### A look at mean nearest-neighbour distance and band gap across crystals of space group Pmma that contain silicon

This table lists mean nearest-neighbour distance and band gap for 7 crystals of space group Pmma that contain silicon, all calculated with PBEsol in CP2K 2026.2.

| crystal | mean nearest-neighbour distance (Å) | band gap (eV) |
|---|---|---|
| HfSiO4 | 1.721 | 4.6 |
| SiGeO4 | 1.653 | 3.6 |
| TiSiO4 | 1.684 | 3.3 |
| SnSiO4 | 1.719 | 2.0 |
| SiGe | 2.402 | 0.2 |
| SrGaSi | 2.690 | 0.0 |
| Ti2SiGe | 2.586 | 0.0 |

SrGaSi has the largest mean nearest-neighbour distance here, 2.690 Å. At the other end is SiGeO4, with 1.653 Å. Band gap and mean nearest-neighbour distance mostly pull in opposite directions in this table. One exception is HfSiO4 against TiSiO4: HfSiO4 has the larger band gap (4.6 eV versus 3.3 eV), but its mean nearest-neighbour distance is larger, 1.721 Å versus 1.684 Å.